The table lists the calculated maximum atomic spin moment and maximum gap near the Fermi level of 9 point defects in crystals that contain sulfur. All values were obtained with PBE in CP2K. Prior to these calculations, all structures had been relaxed with PBEsol.

| crystal | crystal structure | defect | max. spin moment of an atom (μB) | max. gap near the Fermi level (eV) |
|---|---|---|---|---|
| CaMgS2 | R-3m | In-doped, cell of 28 atoms | 0.50 | 2.0 |
| Na3AuS2 | R-3c | 12.5% As | 0.76 | 1.8 |
| NaInS2 | R-3m | As-doped, cell of 28 atoms | 0.53 | 1.3 |
| GaS | – | Ga-on-S antisite, sheet, cell of 36 atoms | 0.27 | 1.3 |
| Zn2Cd3TeS4 | I-4m2 | Cd vacancy (next to 4 S), cell of 29 atoms | 0.00 | 1.2 |
| In2SeS | – | 11.1% Sb, sheet | 0.48 | 1.2 |
| Bi2SO2 | I4/mmm | N-doped, cell of 25 atoms | 0.22 | 0.9 |
| Ag3AsS3 | R3c | Si-doped, cell of 28 atoms | 0.27 | 0.7 |
| Ge2Se3S | C2 | V-doped, cell of 36 atoms | 1.10 | 0.7 |

Of the crystals listed, V-doped Ge2Se3S has the largest maximum atomic spin moment (1.10 μB) and the Cd vacancy in Zn2Cd3TeS4 the smallest maximum atomic spin moment (0.00 μB). A systematic dependence of the maximum atomic spin moment on the maximum gap near the Fermi level cannot be identified from these data.